Using r2SCAN+rVV10 in the unnamed code, we calculated the densities of states near the Fermi level of 9 crystals that contain titanium, which the table below summarizes. The geometries entering these calculations had been relaxed with r2SCAN. Mean atomic masses are obtained from the formula and are not results of the calculations.

| crystal | structure | DOS within 0.2 eV of the Fermi level (states/eV per atom) | mean atomic mass (u) |
|---|---|---|---|
| TiCrC2 | R-3m | 0.45 | 31.0 |
| Ti5Al2C3 | R-3m | 0.32 | 32.9 |
| Ti2AlC | P6_3/mmc | 0.32 | 33.7 |
| TiRuO4 | Cmmm | 0.39 | 35.5 |
| TiAl6Ru3 | Amm2 | 0.34 | 51.3 |
| TiCoCu | Imma | 0.87 | 56.8 |
| ZrHfTiN3 | Imm2 | 0.39 | 59.9 |
| Hf2TiNbC4 | C2/m | 0.21 | 68.2 |
| TiAlAg2 | P4/mmm | 0.48 | 72.6 |

Of the crystals in the table, TiCoCu has the highest density of states near the Fermi level (0.87 states/eV per atom) and Hf2TiNbC4 the lowest density of states near the Fermi level (0.21 states/eV per atom). In this table, the density of states near the Fermi level and the mean atomic mass vary largely independently of each other. Crystals that contain carbon, 4 in number, have a mean density of states near the Fermi level of 0.33 states/eV per atom, whereas the others have one of 0.49 states/eV per atom.